**Table of density and mean nearest-neighbour distance for elemental crystals**

Calculations with rev-vdW-DF2 in VASP 6.6.1 gave the density and mean nearest-neighbour distance shown below for 16 elemental crystals.

```
crystal	structure	density (g/cm³)	mean nearest-neighbour distance (Å)
H	Cmce	0.141	0.75
S	P3_121	2.232	2.09
Cl	Cmce	2.303	2.04
P	P-3m1	2.695	2.27
Si	bcc	3.138	2.68
P	I4/mmm	3.309	2.38
Br	Cmce	4.399	2.42
As	Cmce	5.415	2.51
I	I4/mmm	5.558	3.22
As	Pm-3m	6.086	2.73
V	bcc	6.416	2.58
Te	Pm-3m	6.548	3.19
Sn	Fmmm	7.167	3.25
Sn	bcc	7.246	3.28
Mn	bcc	8.567	2.40
Nb	bcc	8.572	2.86
```

The extremes of mean nearest-neighbour distance are 3.28 Å for Sn (bcc) and 0.75 Å for H. Crystals with a higher density mostly have a larger mean nearest-neighbour distance as well. Mn departs from the tendency relative to I: a higher density (8.567 g/cm³ against 5.558 g/cm³) with a smaller mean nearest-neighbour distance (2.40 Å against 3.22 Å).